This table collects calculated density and formation energy for 14 crystals of space group Imm2, obtained with PET-MAD-S 1.6 as implemented in UPET.

```
crystal,density (g/cm³),formation energy (eV/atom)
Al2Ga3Sb3As2,4.9,-0.3207
CaSi6N8,3.0,-1.2839
Cd4HgTe4Se,6.1,-0.5254
In5As4P,5.4,-0.3769
Mg6Zn5In,4.2,-0.0379
Hf3Ti,11.3,0.0327
TaNbP2,8.8,-1.0659
AlGa4P5,3.8,-0.5639
Al5Sb4P,3.9,-0.3207
GaIn4As3P2,5.2,-0.3795
Al3Ga2As3P2,3.9,-0.5788
Zn4CdTeSe4,5.4,-0.7800
HfTa2Nb2C5,11.5,-0.8131
Al2InSb3,4.7,-0.2508
```

In this set of crystals, the density does not follow the formation energy in any clear way. The 5 crystals that contain aluminium have a mean density of 4.2 g/cm³, while the others average 6.8 g/cm³. Among these crystals, the highest density belongs to HfTa2Nb2C5, at 11.5 g/cm³, and the lowest to CaSi6N8, at 3.0 g/cm³.